### Computed mean nearest-neighbour distance and minimum direct gap, films that contain arsenic

For each of 7 films that contain arsenic, the mean nearest-neighbour distance and minimum direct gap were calculated with PBE+D3 using CP2K 2026.2 and are given in the table below.

| crystal | crystal structure | film | mean nearest-neighbour distance (Å) | minimum direct gap (eV) |
|---|---|---|---|---|
| BAsO4(100) | I-4 | 4.5 Å | 1.50 | 2.7 |
| Cd2As2O7(110) | C2/m | 11.1 Å | 1.82 | 2.0 |
| Ga2In2AsPN2(11-20) | – | 8 Å, P at the surface | 2.09 | 0.6 |
| Ga2AsN(11-20) | R3m | 7.3 Å | 2.07 | 0.6 |
| GaInAsN(11-20) | – | 8 Å, As at the surface | 2.10 | 0.6 |
| Ga2In2SbAsN2(11-20) | – | 8 Å, Sb at the surface | 2.12 | 0.4 |
| In3Sb2As(010) | Imm2 | 13.8 Å | 2.74 | 0.3 |

The extremes of minimum direct gap are 2.7 eV for BAsO4(100) and 0.3 eV for In3Sb2As(010). Most crystals with a larger minimum direct gap show a smaller mean nearest-neighbour distance. Averaged over the 4 crystals that contain indium, the minimum direct gap is 0.5 eV. Over the remaining crystals it is 1.8 eV.